Calculations with PBE in GPAW 26.7.0 give the density of states near the Fermi level and Fermi velocity of the 16 crystals of space group P4/mmm collected in the table. The geometries were not relaxed with the method used here but beforehand with PBEsol. Note the difference in kind: the mean atomic mass comes from the formula, not from the calculations.

| crystal | DOS within 0.2 eV of the Fermi level (states/eV per atom) | mean Fermi velocity (×10⁵ m/s) | mean atomic mass (u) |
|---|---|---|---|
| Cu2PtRh | 1.534 | 2.442 | 106.27 |
| Ti2PtRh | 1.180 | 3.468 | 98.43 |
| ScHfCu2 | 1.105 | 2.599 | 87.63 |
| TaRu | 0.990 | 4.960 | 141.01 |
| TaCo2Ir | 0.766 | 3.197 | 122.76 |
| AlIrMo2 | 0.691 | 2.747 | 102.78 |
| Hf2MnCo | 0.575 | 2.766 | 117.71 |
| NbTeF2 | 0.568 | 4.590 | 64.63 |
| WSi2 | 0.548 | 3.606 | 80.00 |
| SrFeO2 | 0.483 | 3.529 | 43.87 |
| ZrNbN2 | 0.447 | 8.150 | 53.04 |
| TiVC2 | 0.418 | 4.389 | 30.71 |
| Tl2PBr | 0.408 | 6.534 | 129.91 |
| NiRuSi2 | 0.341 | 4.789 | 53.98 |
| TiTaB2 | 0.334 | 7.107 | 62.61 |
| Hf2CN | 0.214 | 9.205 | 95.75 |

On the whole, the density of states near the Fermi level is lower where the Fermi velocity is higher, though the tendency is not without exceptions. Compare TaRu with SrFeO2. The Fermi velocity of TaRu is 4.960 ×10⁵ m/s, that of SrFeO2 3.529 ×10⁵ m/s, and yet the density of states near the Fermi level of TaRu (0.990 states/eV per atom) is higher than that of SrFeO2 (0.483 states/eV per atom). Compare Ti2PtRh and SrFeO2. Their Fermi velocity is almost equal, at 3.468 ×10⁵ m/s and 3.529 ×10⁵ m/s, whereas the density of states near the Fermi level is 1.180 states/eV per atom for the one and 0.483 states/eV per atom for the other. The highest density of states near the Fermi level in the table belongs to Cu2PtRh, at 1.534 states/eV per atom, and the lowest to Hf2CN, at 0.214 states/eV per atom.